## A table of formation energy and volume per atom for crystals that contain germanium

Here we look at 6 crystals that contain germanium. For each one, the table gives the formation energy and volume per atom, calculated with rVV10 using the unnamed code.

| crystal | structure | formation energy (eV/atom) | volume per atom (Å³) |
|---|---|---|---|
| ScGaGe2S5 | P3m1 | -0.894 | 20.687 |
| Y2Ge2Te5 | P3m1 | -0.762 | 32.596 |
| Ge4TeSeO2 | Pm | -0.626 | 22.277 |
| GeSnSe2 | Pmn2_1 | -0.359 | 26.947 |
| Ga2GeSb2Te7 | P3m1 | -0.118 | 30.775 |
| GeTe | Ibam | 0.059 | 37.271 |

The formation energy spans a range from -0.894 eV/atom for ScGaGe2S5 up to 0.059 eV/atom for GeTe. These are the lowest and highest values in the table. In this table, a larger volume per atom mostly comes with a higher formation energy. We should read this as a tendency, since not every pair of crystals follows it. We can see an exception when we compare Y2Ge2Te5 with GeSnSe2. Y2Ge2Te5 has the larger volume per atom (32.596 Å³ against 26.947 Å³), and yet its formation energy of -0.762 eV/atom is lower than the -0.359 eV/atom of GeSnSe2.